For this report, 10 crystals that contain cobalt were studied. Their degree of spin polarisation near the Fermi level, density of states near the Fermi level, net spin moment per atom and volume per atom, as calculated with PBE in VASP, are shown in the table.

| crystal | degree of spin polarisation (%) | DOS within 0.2 eV of the Fermi level (states/eV per atom) | net moment per atom (μB) | volume per atom (Å³) |
|---|---|---|---|---|
| CoCu2 (CdI2 type) | 55.70 | 0.8 | 0.50 | 11.6 |
| Fe6Co (C2/m) | 22.84 | 0.7 | 2.31 | 11.5 |
| CoCuAg2 (R3m) | 58.35 | 0.7 | 0.42 | 14.8 |
| Co3Ru (P-6m2) | 34.09 | 1.2 | 1.13 | 11.7 |
| Fe3Co (P4/mmm) | 10.95 | 0.5 | 2.32 | 11.5 |
| Fe3Co2 (C2/m) | 54.94 | 0.6 | 2.26 | 11.5 |
| FeCo2 (P-3m1) | 64.81 | 1.0 | 1.93 | 11.2 |
| Al2CoNiRu (I4mm) | 51.59 | 0.7 | 0.48 | 12.9 |
| GaCo2Sn (P4/mmm) | 16.34 | 0.4 | 0.35 | 13.9 |
| Ce2AlCo2As (P4mm) | 72.41 | 1.6 | 0.42 | 19.4 |

The largest volume per atom is found for Ce2AlCo2As and the smallest for FeCo2, with values of 19.4 Å³ and 11.2 Å³. The volume per atom and the net spin moment per atom tend to move in opposite directions, so a larger volume per atom usually comes with a smaller net spin moment per atom. Fe6Co departs from this tendency: its volume per atom is larger than that of FeCo2 (11.5 Å³ against 11.2 Å³), yet its net spin moment per atom is larger (2.31 μB against 1.93 μB).